Below you'll find the minimum direct gaps of 13 crystals of space group Cm. Everything was calculated in VASP 6.6.1 at the mBJ level. All structures had already been relaxed with r2SCAN before these calculations. The mean atomic mass follows directly from the chemical formula, so no calculation was needed for it.

| crystal | mean atomic mass (u) | minimum direct gap (eV) |
|---|---|---|
| Al3InO6 | 29 | 5.37 |
| ScGa3O6 | 35 | 4.94 |
| LaY5Al2O12 | 41 | 5.49 |
| MgSnS3 | 48 | 1.61 |
| ZrHf2GeO8 | 54 | 5.19 |
| Al2In4AsPN4 | 56 | 0.16 |
| TaNb5N6 | 61 | 0.86 |
| BaZr2PbO6 | 62 | 4.54 |
| Al3InSe6 | 67 | 1.48 |
| Hf2Sn2SeS7 | 75 | 1.01 |
| Zn3HgSe2S2 | 77 | 1.63 |
| Ge2Sb2Te3Se2 | 103 | 0.21 |
| Rb2Au2I5Cl | 123 | 0.68 |

Mean atomic mass and minimum direct gap mostly pull in opposite directions in this table. One exception is Zn3HgSe2S2 against Al2In4AsPN4: Zn3HgSe2S2 has the higher mean atomic mass (77 u versus 56 u), but its minimum direct gap is larger, 1.63 eV versus 0.16 eV. The largest minimum direct gap in the table belongs to LaY5Al2O12, at 5.49 eV, and the smallest to Al2In4AsPN4, at 0.16 eV. If you only looked at mean atomic mass, you'd call TaNb5N6 (61 u) and BaZr2PbO6 (62 u) alike. Their minimum direct gap of 0.86 eV and 4.54 eV says otherwise. If you split off the 5 crystals that contain oxygen, their average minimum direct gap is 5.11 eV, compared with 0.95 eV for the others.